**Point defects in crystals that contain aluminium: computed change in volume per atom, substitution energy and distance to the site's neighbours**

For 10 point defects in crystals that contain aluminium, the change in volume per atom, substitution energy and distance to the site's neighbours were calculated with r2SCAN using GPAW, and the results are collected in the following table.

```
crystal,crystal structure,defect,change in volume (%),substitution energy (eV),mean distance to neighbours (Å)
Ti3Al,P6_3/mmc,"Ga-doped, cell of 24 atoms",-0.373,-0.168,2.8450
YAl2,cubic Laves,"Sn-doped, cell of 24 atoms",1.328,0.105,2.8818
CsAl3,I-4m2,"Cd-doped, cell of 24 atoms",0.947,0.116,2.7144
ZrHf2Al,Pmm2,"Ta-doped, cell of 32 atoms",-0.788,0.373,3.0598
AlIn2Sb2As,P3m1,"Sn-doped, cell of 24 atoms",-0.263,0.751,2.7198
AlGeP,P3m1,"In-doped, cell of 24 atoms",1.925,1.134,2.5758
Al2SbAs,R3m,"Sn-doped, cell of 28 atoms",0.010,1.479,2.6118
Al6O,R-3m,"F-doped, cell of 28 atoms",1.015,1.590,1.9642
AlGa3SbAs3,Pmm2,"Si-doped, cell of 32 atoms",-0.071,1.722,2.4177
GaAlAs2,Cm,"Si-doped, cell of 32 atoms",0.070,2.117,2.4149
```

Where the substitution energy is higher, the distance to the site's neighbours is mostly smaller. Compared with Ga-doped Ti3Al, Ta-doped ZrHf2Al has the higher substitution energy (0.373 eV against -0.168 eV). Even so, its distance to the site's neighbours is larger: 3.0598 Å against 2.8450 Å. Taken on their own, the 4 crystals that contain arsenic give a mean substitution energy of 1.517 eV, against 0.525 eV for the rest. Among these crystals, the highest substitution energy belongs to Si-doped GaAlAs2 (2.117 eV) and the lowest substitution energy to Ga-doped Ti3Al (-0.168 eV). Energies of the defects are given for atoms exchanged with the pure elements, and the defects themselves are neutral.